## Results for films that contain gallium: mean nearest-neighbour distance and surface energy

Calculations with SevenNet-l3i5+D3(BJ) in SevenNet 0.13.0 were made for 14 films that contain gallium, and the mean nearest-neighbour distance and surface energy obtained from them are listed below.

| crystal | crystal structure | film | mean nearest-neighbour distance (Å) | surface energy (J/m²) |
|---|---|---|---|---|
| InGaZnO4(11-20) | R3m | 5.0 Å | 1.953 | 1.35 |
| AlGaO3(100) | C2/m | 17.7 Å | 1.813 | 0.72 |
| Al2GaP3(010) | Cc | 5.8 Å | 2.336 | 1.14 |
| AlGa2N3(11-20) | P3m1 | 4.7 Å | 1.861 | 2.29 |
| GaP(10-10) | wurtzite | 9.9 Å | 2.324 | 0.88 |
| GaInSbAs(010) | Pmm2 | 11.0 Å | 2.613 | 0.61 |
| ScGaIn2N4(11-20) | R-3m | 6.4 Å | 2.055 | 1.64 |
| GaAlP2(11-20) | R3m | 5.8 Å | 2.335 | 1.14 |
| Ga2O3(0001) | R-3c | 4.5 Å | 1.834 | 1.32 |
| GaInAsP(11-20) | R3m | 4.1 Å | 2.403 | 0.69 |
| GaAs(110) | zinc blende | 10.1 Å | 2.444 | 0.81 |
| Ga3InAs4(010) | Cm | 6.1 Å | 2.467 | 0.71 |
| AlGa3As2P2(010) | Cm | 9.8 Å | 2.365 | 0.96 |
| GaInO3(0001) | R-3 | 9.4 Å | 1.998 | 1.29 |

- Where the surface energy was higher, the mean nearest-neighbour distance was mostly smaller.
- An exception was found in ScGaIn2N4(11-20) and AlGaO3(100). Although the surface energy was higher for ScGaIn2N4(11-20) (1.64 J/m²) than for AlGaO3(100) (0.72 J/m²), the mean nearest-neighbour distance of ScGaIn2N4(11-20) was larger: 2.055 Å against 1.813 Å.
- A similar surface energy did not mean a similar mean nearest-neighbour distance. The crystals AlGaO3(100) and Ga3InAs4(010) had a surface energy of 0.72 J/m² and 0.71 J/m², but a mean nearest-neighbour distance of 1.813 Å and 2.467 Å.
- The mean nearest-neighbour distance ranged from 1.813 Å for AlGaO3(100) to 2.613 Å for GaInSbAs(010).